This table covers 12 crystals of space group Pm that contain tellurium. Its columns give the volume per atom and lattice parameter b. The numbers come from r2SCAN+D3(BJ) calculations run in the unnamed code. One column is different from the others. The mean atomic mass comes from the formula, not from the calculations.

\begin{tabular}{lrrr}
\hline
crystal & mean atomic mass (u) & volume per atom (Å³) & b (Å) \\
\hline
Mg8TeSeS6 & 37 & 23.89 & 4.1046 \\
VMo3Te2S6 & 66 & 19.86 & 3.2197 \\
Mg2ZnCdTe4 & 92 & 32.23 & 4.4845 \\
Ga4Te3Se & 93 & 29.04 & 4.0007 \\
Cd4Te2SeS & 102 & 30.49 & 4.4159 \\
As3PTe6 & 102 & 28.06 & 4.0023 \\
Zn3CdTe4 & 102 & 29.61 & 4.3516 \\
W3MoTe4S4 & 107 & 22.45 & 3.2918 \\
Y2Bi2Te3S3 & 107 & 30.13 & 4.1734 \\
HfTiTe6 & 124 & 28.13 & 3.8319 \\
W4Te3Se5 & 126 & 22.50 & 3.3855 \\
Bi4Te2SeS3 & 127 & 29.39 & 4.1734 \\
\hline
\end{tabular}

- The lattice parameter b is largest for Mg2ZnCdTe4. Its value is 4.4845 Å. The lattice parameter b is smallest for VMo3Te2S6. Its value is 3.2197 Å.
- Now compare the lattice parameter b with the volume per atom. Crystals with a larger lattice parameter b mostly have a larger volume per atom as well. This is a tendency, not a strict rule.
- Here is one exception. The lattice parameter b of Mg8TeSeS6 is 4.1046 Å, and that of Ga4Te3Se is 4.0007 Å. So Mg8TeSeS6 has the larger lattice parameter b. But the volume per atom of Mg8TeSeS6 is smaller: 23.89 Å³, compared with 29.04 Å³ for Ga4Te3Se.
- Take the 3 crystals that contain cadmium. Their lattice parameter b averages 4.4173 Å. The other crystals average 3.7981 Å.